Listed below are 8 crystals that contain oxygen together with their electronic permittivity and band gap, as obtained from calculations with LDA in Quantum ESPRESSO. The underlying structures are those obtained from an earlier relaxation with PBEsol. The mean atomic mass is obtained from the formula of each compound and is therefore not an outcome of the calculations.

```
crystal  structure  electronic relative permittivity  band gap (eV)  mean atomic mass (u)
AlAsO4         I-4                             2.459          4.336                 27.65
Li3ClO       Pm-3m                             3.254          4.650                 14.45
LaYO3         P3m1                             4.689          3.970                 55.16
RbNbO3        Amm2                             5.371          2.136                 45.27
LiNbO3         R3c                             5.466          3.463                 29.57
SnPbO3        P4mm                             5.950          1.126                 74.78
PbTiO3        P4mm                             7.167          1.653                 60.61
TiO2        rutile                             7.980          1.812                 26.62
```

The largest band gap in the table belongs to Li3ClO (4.650 eV), whereas the smallest band gap is found for SnPbO3 (1.126 eV). The data suggest an inverse link between band gap and electronic permittivity, in the sense that a lower electronic permittivity is mostly found together with a larger band gap. A counterexample is provided by TiO2 and SnPbO3. The former has the larger band gap, 1.812 eV as opposed to 1.126 eV, but the higher electronic permittivity, 7.980 as opposed to 5.950.